The table lists the substitution energy and maximum gap near the Fermi level of 12 iodine-doped crystals, calculated with rev-vdW-DF2 in VASP.

| crystal | crystal structure | defect | substitution energy (eV) | max. gap near the Fermi level (eV) |
|---|---|---|---|---|
| GeBi2Sb2Te7 | P-3m1 | I-doped, cell of 36 atoms | −0.10 | 0.21 |
| Ge2Sb2Te5 | P-3m1 | I-doped, cell of 36 atoms | −0.03 | 0.22 |
| WMoTe2Se2 | P-6m2 | I-doped, cell of 24 atoms | 1.53 | 0.49 |
| WTe2 | P6_3/mmc | I-doped, cell of 24 atoms | 0.83 | 0.50 |
| W2SeS3 | P3m1 | I-doped, cell of 24 atoms | 1.85 | 0.55 |
| GeBi2Te4 | R-3m | I-doped, cell of 28 atoms | −0.04 | 0.58 |
| MoTe2 | P6_3/mmc | I-doped, cell of 24 atoms | 0.59 | 0.58 |
| W2Se3S | P3m1 | I-doped, cell of 24 atoms | 1.69 | 0.64 |
| Sb2Se3 | Pnma | I-doped, cell of 40 atoms | 0.15 | 0.68 |
| ZrHfS4 | P-3m1 | I-doped, cell of 24 atoms | 0.64 | 0.80 |
| Sb2S3 | Pnma | I-doped, cell of 40 atoms | 0.90 | 1.00 |
| H6C6Br3N | P2_1/m | I-doped, cell of 32 atoms | 0.28 | 3.35 |

Of all entries, I-doped H6C6Br3N has the largest maximum gap near the Fermi level and I-doped GeBi2Sb2Te7 the smallest: 3.35 eV and 0.21 eV. Sorting by substitution energy gives no clear order in the maximum gap near the Fermi level. For the 6 crystals that contain tellurium, the maximum gap near the Fermi level averages 0.43 eV. For the remaining crystals it averages 1.17 eV. The defects are neutral, and their energies are for atoms exchanged with the pure elements.